Table of volume per atom, formation energy and density for crystals that contain germanium

Each of the 10 crystals that contain germanium in the table has its volume per atom, formation energy and density from a calculation with PBE, run in VASP 6.6.1.

| crystal | volume per atom (Å³) | formation energy (eV/atom) | density (g/cm³) |
|---|---|---|---|
| Pt6Si2Ge (P-62m) | 15.25 | −0.51 | 15.7 |
| Pd2SiGe (Pm) | 15.34 | −0.44 | 8.5 |
| Pd2SiGe (Pmm2) | 16.88 | −0.32 | 7.7 |
| TiCoGe (P-62m) | 13.78 | −0.59 | 7.2 |
| NiGe (zinc blende) | 18.93 | 0.27 | 5.8 |
| SiGe4Sn3 (P-43m) | 27.73 | 0.06 | 5.1 |
| SiGe7 (P3m1) | 23.32 | 0.02 | 4.8 |
| Si3Ge3Sn2 (R3m) | 25.37 | 0.11 | 4.4 |
| Mg8Si2GeSn (I4/mmm) | 22.74 | −0.18 | 2.7 |
| Si7Ge (R3m) | 20.79 | 0.01 | 2.7 |

SiGe4Sn3 has the largest volume per atom in the table, 27.73 Å³, and TiCoGe has the smallest, at 13.78 Å³. In general, the formation energy is higher where the volume per atom is larger, though not in every case. Compare SiGe7 with NiGe: a larger volume per atom for SiGe7 (23.32 Å³ against 18.93 Å³) comes with a lower formation energy (0.02 eV/atom against 0.27 eV/atom). The 3 crystals that contain tin have a mean volume per atom of 25.28 Å³, the others one of 17.76 Å³.